Calculated substitution energy, change in volume per atom and distance to the site's neighbours across point defects in crystals that contain cadmium

The table below lists the substitution energy, change in volume per atom and distance to the site's neighbours of 11 point defects in crystals that contain cadmium, all calculated with PET-MAD-S 1.6 in UPET 0.3.1.

```
crystal	crystal structure	defect	substitution energy (eV)	change in volume (%)	mean distance to neighbours (Å)
Zn2CdO3	P3m1	Ga-doped, cell of 36 atoms	-2.731	-2.4	1.850
GaCd2CuS4	I-42m	Mg-doped, cell of 40 atoms	-1.881	1.3	2.470
LiCd5O3F5	R3m	Ga-doped, cell of 28 atoms	-1.761	-4.7	1.878
CdPd5As	P4/mmm	Si-doped, cell of 28 atoms	-0.728	-0.8	2.441
AlInCdO4	Imma	Ga-doped, cell of 28 atoms	-0.469	-2.4	1.927
MgCd3	P6_3/mmc	Hg-doped, cell of 24 atoms	-0.030	0.1	3.098
CdAgSb	half-Heusler	Sn-doped, cell of 24 atoms	0.068	-0.3	2.848
CdCu2GeTe4	C2	As-doped, +0.75% biaxial strain in the (110) plane, cell of 40 atoms	0.754	-0.7	2.462
ZnCd3S4	P-43m	Cu-doped, cell of 32 atoms	1.497	-2.0	2.317
MgCdSi2As4	I-4	Sn-doped, cell of 40 atoms	1.721	1.5	2.646
Cd3HgSe4	P3m1	Au-doped, cell of 32 atoms	2.216	-0.6	2.602
```

Where the distance to the site's neighbours is larger, the change in volume per atom tends to be larger too. With a distance to the site's neighbours of 3.098 Å, Hg-doped MgCd3 outranks Sn-doped MgCdSi2As4 at 2.646 Å. Its change in volume per atom, however, comes out smaller: 0.1 % for Hg-doped MgCd3 against 1.5 % for Sn-doped MgCdSi2As4. The largest change in volume per atom belongs to Sn-doped MgCdSi2As4 (1.5 %) and the smallest to Ga-doped LiCd5O3F5 (-4.7 %).